Crystals of space group C2/m: Poisson's ratio and shear modulus

The table gives Poisson's ratio and shear modulus of 9 crystals of space group C2/m. These are calculated values, obtained with PET-OMat-S in UPET 0.3.1.

\begin{tabular}{lrr}
\hline
crystal & Poisson's ratio & shear modulus (GPa) \\
\hline
Ba2SrCaLi4Bi4 & 0.20 & 21 \\
Cu3Ir & 0.36 & 57 \\
Y2ScAl2InN6 & 0.19 & 102 \\
Ti5VN6 & 0.26 & 152 \\
W5Mo2 & 0.29 & 136 \\
TiNb2Al9 & 0.20 & 88 \\
Ga4Ni3 & 0.36 & 32 \\
CoNi2Pt & 0.28 & 95 \\
Hf3Nb3C2N4 & 0.27 & 140 \\
\hline
\end{tabular}

There is no clear trend between the shear modulus and the Poisson's ratio here.